# Computed effective electron mass and minimum direct gap of crystals of space group P-4m2

Listed: 12 crystals of space group P-4m2, with their effective electron mass and minimum direct gap from GLLB-SC calculations in GPAW. The geometries used here come from a relaxation with PBEsol. No calculation is needed for the mean atomic mass, which follows from the formula.

```
crystal     mean atomic mass (u)  electron mass (mₑ)  minimum direct gap (eV)
ScAlN2                        25               0.697                      5.2
ZnCd2HgSe4                   101               0.066                      0.9
ZrHfN2F2                      56               2.105                      6.3
ZnCd2HgS4                     77               0.147                      1.8
ZnPbS2                        84               0.368                      2.5
MgHgSe2                       96               0.128                      1.6
CdPbS2                        96               0.395                      2.5
Si7Ge8Sn                      56               0.305                      0.6
GaInP2                        62               0.117                      1.9
AlBN2                         16               0.448                      5.4
BeHgS2                        68               0.212                      2.2
ScGaN2                        36               0.308                      4.3
```

In most cases, the crystal with the larger effective electron mass also has the larger minimum direct gap. This does not hold for Si7Ge8Sn and GaInP2. The effective electron mass of Si7Ge8Sn, 0.305 mₑ, exceeds the 0.117 mₑ of GaInP2, but the minimum direct gap of Si7Ge8Sn is smaller: 0.6 eV against 1.9 eV.